### Crystals of space group I4/mmm: calculated elastic constant C12, Debye temperature, elastic constant C33 and shear modulus

This table records the calculated elastic constant C12, Debye temperature, elastic constant C33 and shear modulus for 16 crystals of space group I4/mmm. All calculations were done with PBEsol in the unnamed plane-wave code.

```
crystal      C12 (GPa)  elastic Debye temperature (K)  C33 (GPa)  shear modulus (GPa)
Ti2Ta3             143                          201.8     193.48                29.40
Ca2Sb               17                          286.9      97.78                27.24
Ba2Ca3As2O2         44                          294.7      70.91                29.32
TaAl2Ru            180                          325.2     206.66                53.08
Cu2Ir              176                          340.5     234.07                79.21
Nb7Ru              180                          358.6     323.82                69.85
YAg2B2C            141                          389.9     268.00                53.70
TiIr3              236                          438.5     508.37               188.48
Al                  56                          447.5     111.70                31.82
AgRu3              222                          453.5     393.22               131.80
MnCo5Pd2            82                          463.6     271.40                99.85
MnCo5Ni2            77                          530.3     282.43               113.20
ThAl8Fe4            52                          538.4     304.02                93.80
Sr2SiO4             94                          575.9     251.17                84.47
HfTa3C4            129                          581.9     715.88               222.82
Al3InN4            163                          854.9     415.35               166.31
```

A higher elastic constant C33 tended to go with a higher shear modulus in this set. Nb7Ru did not follow this tendency. Its elastic constant C33 was higher than that of MnCo5Pd2 (323.82 GPa against 271.40 GPa), yet its shear modulus was lower, at 69.85 GPa against 99.85 GPa. HfTa3C4 gave the highest shear modulus of all the crystals listed (222.82 GPa), and Ca2Sb gave the lowest shear modulus (27.24 GPa).